## A comparison of substitution energy, distance to the site's neighbours and change in volume per atom in point defects in crystals that contain tin

The 16 point defects in crystals that contain tin considered here were each calculated with PET-OMat-S, using UPET 0.3.1, and their substitution energy, distance to the site's neighbours and change in volume per atom are collected in the table.

\begin{tabular}{lrrrrr}
\hline
crystal & crystal structure & defect & substitution energy (eV) & mean distance to neighbours (Å) & change in volume (\%) \\
\hline
Mg2Zn3SnSe3S3 & P31m & Sb-doped, cell of 36 atoms & 2.012 & 2.70 & -0.34 \\
Cu2ZnSnSe4 & I-42m & Sb-doped, cell of 32 atoms & 1.282 & 2.62 & 1.22 \\
Nb3Sn & Pm-3n & Zn-doped, cell of 32 atoms & 1.065 & 2.91 & -0.95 \\
Cu3Sn & P6\_3/mmc & Fe-doped, cell of 24 atoms & 1.022 & 2.65 & -2.93 \\
Sn2PbSe2S & P3m1 & Sb-doped, cell of 24 atoms & 0.996 & 2.94 & 0.57 \\
RbSn2AsBr2 & P-6m2 & S-doped, cell of 24 atoms & 0.946 & 3.26 & -0.46 \\
Si4SnC5 & P3m1 & In-doped, cell of 40 atoms & 0.823 & 2.14 & -0.04 \\
Sn & diamond & Si-doped, cell of 32 atoms & 0.486 & 2.68 & -1.62 \\
SnPb5Se6 & P2/m & In-doped, cell of 24 atoms & 0.385 & 3.01 & -1.31 \\
SnPbSeS & R3m & Ga-doped, cell of 28 atoms & 0.359 & 2.99 & -1.11 \\
Ba2ZrSnO6 & P4/mmm & Lu-doped, cell of 30 atoms & 0.265 & 2.84 & 0.07 \\
Ge3Sn & R3m & Si-doped, +0.5\% biaxial strain in the (0001) plane, cell of 28 atoms & 0.144 & 2.47 & -0.33 \\
NaLiSn4As4 & P2/m & Ga-doped, cell of 30 atoms & 0.143 & 2.46 & 0.06 \\
Ge7Sn & R3m & Ga-doped, cell of 32 atoms & -0.189 & 2.47 & -1.73 \\
Sn3Te2Se & P-3m1 & Cl-doped, cell of 24 atoms & -0.308 & 3.15 & 1.13 \\
HfZn2SnO6 & R3 & Al-doped, cell of 40 atoms & -2.904 & 1.89 & -1.18 \\
\hline
\end{tabular}

The data do not indicate a systematic dependence of the substitution energy on the distance to the site's neighbours. The largest distance to the site's neighbours in the table belongs to S-doped RbSn2AsBr2, with 3.26 Å. At the other end of the range lies Al-doped HfZn2SnO6, with 1.89 Å.

The defects are neutral, and their energies refer to atoms exchanged with the pure elements.